For this report, the lattice parameter a and formation energy of 9 crystals of space group P4mm that contain carbon were calculated with PET-OMat-S using UPET, and the results are collected in the following table.

```
crystal      a (Å)  formation energy (eV/atom)
Na2Zn2SeC    3.898                     -0.0268
HfNb5CN5     3.155                     -1.0473
Ta3Nb3CN5    3.099                     -0.9179
Hf3Nb3CN5    3.192                     -1.2825
Mn3In2Re3C2  4.114                      0.1958
TiNb5CN5     3.129                     -1.0117
Cd2Co3Ni3C2  3.846                      0.0472
KIn2PC       4.334                      0.4412
CsLuScAsC    4.548                     -0.4173
```

The lattice parameter a and the formation energy appear to be linked, since a larger lattice parameter a generally comes with a higher formation energy in this set. Not all crystals fit this pattern, as the case of Hf3Nb3CN5 and Ta3Nb3CN5 shows: the lattice parameter a of Hf3Nb3CN5 is larger (3.192 Å against 3.099 Å), while its formation energy is lower (-1.2825 eV/atom against -0.9179 eV/atom). Likewise, when CsLuScAsC is compared with Mn3In2Re3C2, the lattice parameter a is larger for CsLuScAsC (4.548 Å rather than 4.114 Å), and yet its formation energy is lower (-0.4173 eV/atom rather than 0.1958 eV/atom).